Computed Young's modulus, Debye temperature and minimum optical phonon frequency of crystals of three elements

This table gives calculated values of the Young's modulus, Debye temperature and minimum optical phonon frequency for 11 crystals of three elements. All values come from PET-OMat-S calculations run in UPET.

| crystal | structure | Young's modulus (GPa) | elastic Debye temperature (K) | min. optical phonon at Γ (cm⁻¹) |
|---|---|---|---|---|
| NiAg2Sn | Pmn2_1 | 53 | 184.5 | 57 |
| Na6MnO4 | P6_3mc | 54 | 376.7 | 75 |
| Al5Au4Sn3 | P-42m | 58 | 191.7 | 55 |
| InNiAu2 | Pmmm | 80 | 187.9 | 51 |
| Ag3SiP7 | P2_1/m | 87 | 340.1 | 54 |
| Sc3InC | Pm-3m | 188 | 514.5 | 133 |
| TiVGe4 | F222 | 205 | 461.4 | 93 |
| MgIr3N | Pm-3m | 213 | 322.2 | -154 |
| Nb3WO8 | Pmmm | 231 | 522.8 | 55 |
| Ti3NbCo12 | Cmmm | 238 | 485.5 | 133 |
| Si5SnC6 | P31m | 374 | 914.8 | 189 |

With 189 cm⁻¹, the minimum optical phonon frequency of Si5SnC6 is the highest in this table. The minimum optical phonon frequency of MgIr3N, -154 cm⁻¹, is the lowest. Crystals with a higher Debye temperature tend to have a higher minimum optical phonon frequency as well. Not every pair fits. Take Ag3SiP7 (Debye temperature 340.1 K, minimum optical phonon frequency 54 cm⁻¹) and NiAg2Sn (Debye temperature 184.5 K, minimum optical phonon frequency 57 cm⁻¹): Ag3SiP7 has the higher Debye temperature, yet its minimum optical phonon frequency is lower. Nb3WO8 is another exception. Its Debye temperature of 522.8 K is higher than the value of 461.4 K for TiVGe4, yet its minimum optical phonon frequency, 55 cm⁻¹, is lower than that of TiVGe4 (93 cm⁻¹).

In the phonon table, a negative frequency stands for an imaginary one. An imaginary frequency means that the structure is not stable in this form.